The table lists 13 aluminium-doped crystals that contain oxygen with their change in volume per atom and distance to the site's neighbours. All values were calculated with MACE-MPA-0 in MACE.

```
crystal	crystal structure	defect	change in volume (%)	mean distance to neighbours (Å)
SiO2	C2/c	Al-doped, cell of 24 atoms	2.35	1.7556
MgPtO2	R-3m	Al-doped, cell of 28 atoms	0.60	1.7457
Co2SiO4	spinel	Al-doped, cell of 28 atoms	0.23	1.8182
MgZnO2	R3m	Al-doped, +3% biaxial strain in the (0001) plane, cell of 28 atoms	-0.36	1.8222
MgZn7O8	P3m1	Al-doped, cell of 48 atoms	-0.39	1.8130
NiO	rock salt	Al-doped, cell of 32 atoms	-0.45	1.9807
Zn5CdO6	P3m1	Al-doped, cell of 36 atoms	-0.63	1.8178
MgSiO3	R-3	Al-doped, cell of 40 atoms	-1.00	1.9826
LiTaO3	R3c	Al-doped, cell of 40 atoms	-1.35	1.9631
MgHfSi2O7	C2	Al-doped, cell of 44 atoms	-1.79	1.9930
BaZrO3	cubic perovskite	Al-doped, cell of 40 atoms	-2.08	2.0479
ZrHfO4	I-4m2	Al-doped, cell of 30 atoms	-2.50	1.9793
CdO	wurtzite	Al-doped, cell of 36 atoms	-2.51	1.8189
```

The distance to the site's neighbours mostly falls as the change in volume per atom rises. Crystals with a larger change in volume per atom usually show a smaller distance to the site's neighbours. Against the trend, the distance to the site's neighbours of Al-doped MgSiO3 is larger than that of Al-doped CdO, at 1.9826 Å against 1.8189 Å. This holds although the change in volume per atom of Al-doped MgSiO3 is larger, at -1.00 % against -2.51 %. The largest change in volume per atom in the table belongs to Al-doped SiO2, at 2.35 %. The smallest belongs to Al-doped CdO, at -2.51 %.